## Crystals of space group P3m1: elastic constant C13 and transverse speed of sound

Listed below are 16 crystals of space group P3m1 with their elastic constant C13 and transverse speed of sound, as obtained from SevenNet-l3i5 calculations in SevenNet.

| crystal | C13 (GPa) | transverse speed of sound (km/s) |
|---|---|---|
| InAuTeSe | 30 | 0.98 |
| GeSnPbC | 30 | 1.37 |
| MgZnCdS3 | 40 | 2.30 |
| Zn2CdHgS4 | 41 | 1.92 |
| Ga2InAs2N | 49 | 1.47 |
| AgAuSn2 | 52 | 1.14 |
| ScIn3N4 | 85 | 2.80 |
| CoCuAgIr | 91 | 2.22 |
| LuYO3 | 96 | 2.13 |
| Zn5CoO6 | 99 | 2.59 |
| CoNiPt | 116 | 2.19 |
| TiTa3Al2C2 | 122 | 2.74 |
| Ti3Nb3Si2C4 | 136 | 4.12 |
| TiNb2CN2 | 205 | 4.10 |
| ZrTaNb2N4 | 214 | 3.92 |
| ZrHfTaN3 | 215 | 2.78 |

The transverse speed of sound ranges from 0.98 km/s for InAuTeSe to 4.12 km/s for Ti3Nb3Si2C4. A tendency is seen for the elastic constant C13 to be higher where the transverse speed of sound is higher. One deviation is found for ScIn3N4 and CoNiPt. The transverse speed of sound is 2.80 km/s for ScIn3N4 and 2.19 km/s for CoNiPt, while the elastic constant C13 is 85 GPa and 116 GPa, so the elastic constant C13 of ScIn3N4 is lower despite its higher transverse speed of sound. Although the transverse speed of sound is almost equal for TiTa3Al2C2 and ZrHfTaN3, at 2.74 km/s and 2.78 km/s, the elastic constant C13 differs markedly: 122 GPa for TiTa3Al2C2 against 215 GPa for ZrHfTaN3. Of the crystals listed, 3 contain niobium. Their mean transverse speed of sound is 4.05 km/s, against 2.05 km/s for the remaining entries.